## Change in volume per atom and distance to the site's neighbours of point defects in crystals that contain gallium from calculation

For 8 point defects in crystals that contain gallium, the change in volume per atom and distance to the site's neighbours given below were calculated with PET-MAD-S 1.6 using UPET.

```
crystal      crystal structure                      defect  change in volume (%)  mean distance to neighbours (Å)
Ga2Mo2C               P6_3/mmc                       25% V                -2.365                             2.02
Sc3Al2GaN6                  Cm                     8.33% O                -0.073                             2.04
GaBAsP                     R3m   S-doped, cell of 28 atoms                -1.198                             2.24
AlGa7As5P3                  Pm                    7.14% Si                -0.406                             2.40
Al4Ga3As4N3               Imm2                      25% Si                -0.763                             2.44
AlGa2InSb4                P3m1  Ge-doped, cell of 32 atoms                -1.546                             2.49
Ti6Ga2C                 P4/mmm   W-doped, cell of 36 atoms                -0.314                             2.82
Hf2GaSb3                 P-4m2                       25% W                -3.690                             2.92
```

Knowing the distance to the site's neighbours of a crystal in this table says little about its change in volume per atom. The distance to the site's neighbours hardly separates Ga2Mo2C with 25% V from Sc3Al2GaN6 with 8.33% O (2.02 Å and 2.04 Å), while the change in volume per atom does: -2.365 % for Ga2Mo2C with 25% V, -0.073 % for Sc3Al2GaN6 with 8.33% O.